Electron affinity and band gap computed for films with (100) faces

The table below gives the electron affinity and band gap of 13 films with (100) faces. All values come from vdW-DF-cx calculations carried out in SIESTA. We take the crystal structures from relaxations carried out beforehand with PBE.

```
crystal          crystal structure             film  electron affinity (eV)  band gap (eV)
GeSnO4(100)                   Cmmm            9.8 Å                    7.23           0.46
In4SeS5(100)                    C2            9.7 Å                    5.12           0.83
Al4InSb5(100)                 Imm2            6.7 Å                    4.61           0.20
ZrTiO4(100)                P-42_1m            4.8 Å                    4.01           3.52
Pb5Te4Se(100)                 C2/m           13.2 Å                    3.85           0.88
AlGa2SbAs2(100)              I-4m2            4.2 Å                    3.75           1.15
In3SbAsP(100)                 Imm2            4.4 Å                    3.68           1.02
Mg4ZnS5(100)                  C2/m           15.9 Å                    3.57           1.33
In3AsP2(100)                 I-4m2            4.3 Å                    3.45           1.71
SiGe(100)                     Pmma  5.9 Å, H-capped                    3.13           1.65
HfO2(100)                 P4_2/nmc            3.6 Å                    2.26           3.93
KMgSb(100)                  P4/nmm           19.4 Å                    2.25           1.12
BaClF(100)                  P4/nmm            8.9 Å                    0.45           5.75
```

BaClF(100) shows the largest band gap in the table (5.75 eV), while Al4InSb5(100) shows the smallest (0.20 eV). As a rule, though not without exception, the crystals with the larger electron affinity show the smaller band gap.

ZrTiO4(100) and KMgSb(100) depart from the trend. With an electron affinity of 4.01 eV, ZrTiO4(100) exceeds KMgSb(100) (2.25 eV), yet the band gap of ZrTiO4(100), 3.52 eV, is larger than that of KMgSb(100), 1.12 eV. A near match in electron affinity between HfO2(100) (2.26 eV) and KMgSb(100) (2.25 eV) does not carry over to the band gap, which is 3.93 eV for the one and 1.12 eV for the other.